**Worked example with point defects in crystals that contain silicon: maximum atomic spin moment and maximum gap near the Fermi level**

Below you will find 7 point defects in crystals that contain silicon. Their maximum atomic spin moment and maximum gap near the Fermi level were calculated with PBE, and CP2K was the program used. As a preparation step, all crystal structures were relaxed with r2SCAN.

\begin{tabular}{lrrrr}
\hline
crystal & crystal structure & defect & max. spin moment of an atom (μB) & max. gap near the Fermi level (eV) \\
\hline
Si3N4 & I-43d & Si vacancy, cell of 27 atoms & 0.7 & 3.113 \\
ZrSiO4 & C2 & 16.7\% Ga & 0.5 & 2.892 \\
TiSiO4 & C2/m & Ti vacancy, cell of 35 atoms & 0.0 & 2.423 \\
SiGe3O8 & C2 & Sb-doped, cell of 24 atoms & 0.5 & 1.832 \\
Si2GeN4 & Imma & Ge vacancy, cell of 55 atoms & 0.7 & 1.163 \\
TiSiC2 & R3m & B-doped, cell of 28 atoms & 0.4 & 0.807 \\
Si5SnC6 & P31m & Fe-doped, cell of 36 atoms & 3.3 & 0.745 \\
\hline
\end{tabular}

Within this table, knowing the maximum gap near the Fermi level of a crystal does not help to predict its maximum atomic spin moment in any clear way. On average, the maximum gap near the Fermi level is 2.382 eV for the 3 crystals that contain oxygen and 1.457 eV for the remaining ones. The largest maximum gap near the Fermi level belongs to the Si vacancy in Si3N4, at 3.113 eV. At the other end sits Fe-doped Si5SnC6, whose maximum gap near the Fermi level of 0.745 eV is the smallest in the table.